Below are 11 films with (11-20) faces with their surface energy, ionisation energy and minimum direct gap, each calculated with r2SCAN using the unnamed plane-wave code.

```
crystal,crystal structure,film,surface energy (J/m²),ionisation energy (eV),minimum direct gap (eV)
InAgO2(11-20),R-3m,9.8 Å,1.04,5.2,0.83
MgBe2As2(11-20),P-3m1,15.1 Å,0.77,4.6,1.10
Cs2O(11-20),R-3m,10.3 Å,0.23,2.2,1.17
Ga2InB2Sb5(11-20),R3m,8.2 Å,0.36,4.7,0.57
CaSb2O6(11-20),P-31m,10.6 Å,1.48,7.5,2.51
CsCd4As3(11-20),R-3m,11.2 Å,0.39,4.0,0.22
RbBrO3(11-20),R3m,6.1 Å,0.21,6.9,4.98
CdHgTeSe(11-20),P3m1,4.6 Å,0.16,5.7,2.07
Zn4SeS3(11-20),P3m1,5.7 Å,0.48,6.4,3.14
Al3InBAs5(11-20),R3m,5.9 Å,0.59,4.8,0.31
Mg2ZnCdO4(11-20),P3m1,8.3 Å,1.15,5.8,2.05
```

- A higher ionisation energy generally goes along with a larger minimum direct gap in this table, although the trend is not strict.
- Against the trend, the minimum direct gap of Al3InBAs5(11-20) is smaller than that of Cs2O(11-20), 0.31 eV against 1.17 eV, although its ionisation energy is higher, 4.8 eV against 2.2 eV.
- At 4.98 eV, the minimum direct gap of RbBrO3(11-20) is the largest in the table. The smallest minimum direct gap belongs to CsCd4As3(11-20), with 0.22 eV.